For 14 point defects in crystals that contain nitrogen, the table gives the density of states near the Fermi level and maximum shift of a host atom. These are calculated values, obtained with PBEsol in Quantum ESPRESSO 7.5.

\begin{tabular}{lrrrr}
\hline
crystal & crystal structure & defect & DOS within 0.4 eV of the Fermi level (states/eV per atom) & max. shift of a host atom (Å) \\
\hline
Hf3InN4 & Pm-3m & Hf-on-In antisite, cell of 32 atoms & 0.284 & 0.05 \\
TiMoN2 & P-3m1 & Mo vacancy, cell of 35 atoms & 0.428 & 0.25 \\
In2PN & P3m1 & N interstitial, cell of 37 atoms & 0.229 & 0.54 \\
W3Mo2N5 & P-6m2 & O interstitial, cell of 41 atoms & 0.443 & 0.32 \\
Hf2CN & R-3m & N vacancy, cell of 27 atoms & 0.217 & 0.06 \\
Zr3N2 & R-3c & N interstitial, cell of 31 atoms & 0.406 & 0.11 \\
Hf4CN3 & Cmmm & N vacancy (site 1 of 2), cell of 31 atoms & 0.260 & 0.03 \\
Ti4CN3 & P4/mmm & N-on-C antisite, cell of 32 atoms & 0.373 & 0.02 \\
B3PN2 & P3m1 & B vacancy (next to 3 N), cell of 23 atoms & 0.186 & 0.23 \\
Zr2HfCN2 & P3m1 & Hf vacancy, cell of 23 atoms & 0.186 & 0.14 \\
Zr2Ti2CN3 & R3m & N vacancy (site 2 of 3), cell of 31 atoms & 0.347 & 0.10 \\
ZrHfCN & R3m & C interstitial, cell of 29 atoms & 0.238 & 0.34 \\
ZrTiCN & R3m & N-on-C antisite, cell of 28 atoms & 0.300 & 0.02 \\
Hf4CN2 & Cmme & Hf vacancy (next to 4 N), cell of 27 atoms & 0.390 & 0.09 \\
\hline
\end{tabular}

Knowing the maximum shift of a host atom of a crystal here tells you little about its density of states near the Fermi level. Averaged over the 8 crystals that contain carbon, the maximum shift of a host atom is 0.10 Å. For the rest of the table it is 0.25 Å.